In this experiment 6 crystals of three elements were calculated with G0W0@PBE in VASP, and their band gaps are set out below. No relaxation was performed at this stage. The structures had already been relaxed with r2SCAN. Mean atomic masses were obtained from the formulae rather than computed.

```
crystal   structure  band gap (eV)  mean atomic mass (u)
SiGeO4         Pnc2           5.86                    27
GaBP2          P3m1           1.07                    36
Ga4InAs5        I-4           0.96                    77
In2BrCl        Amm2           1.95                    86
LiInTe2       I-42d           2.33                    94
Ga2HgTe4        I-4           1.39                   121
```

Whether the mean atomic mass is high or low tells little about the band gap of these crystals. Of the crystals in the table, SiGeO4 has the largest band gap, at 5.86 eV, and Ga4InAs5 the smallest, at 0.96 eV. A mean band gap of 1.14 eV is found for the 3 crystals that contain gallium, and of 3.38 eV for the rest.